**Computed elastic constant C11, mean nearest-neighbour distance and elastic constant C44 in crystals with the fluorite structure**

This table gives calculated values of the elastic constant C11, mean nearest-neighbour distance and elastic constant C44 for 13 crystals with the fluorite structure. The calculations used LDA as implemented in VASP 6.6.1.

```
crystal  C11 (GPa)  mean nearest-neighbour distance (Å)  C44 (GPa)
TiO2        664.66                                2.053       33.9
HfO2        624.35                                2.159       78.2
ZrO2        573.55                                2.179       72.3
SnO2        538.75                                2.186       22.0
CoSi2       273.34                                2.289       96.3
HgF2        171.47                                2.369       13.9
PtSn2       159.82                                2.780       24.4
PdSn2       137.86                                2.769       22.1
CaCl2       106.26                                2.827        8.5
AgSn2        94.92                                2.865        1.0
LaH2         93.87                                2.407       47.5
SrCl2        81.42                                2.950       11.6
BaCl2        63.00                                3.103       12.3
```

The elastic constant C11 and the mean nearest-neighbour distance broadly move in opposite directions: where the elastic constant C11 is higher, the mean nearest-neighbour distance is mostly smaller. The trend does not hold everywhere. Compared with LaH2, PtSn2 has a higher elastic constant C11 (159.82 GPa against 93.87 GPa), but its mean nearest-neighbour distance is larger (2.780 Å against 2.407 Å). Among these crystals, the mean nearest-neighbour distance is largest for BaCl2 and smallest for TiO2, at 3.103 Å and 2.053 Å respectively.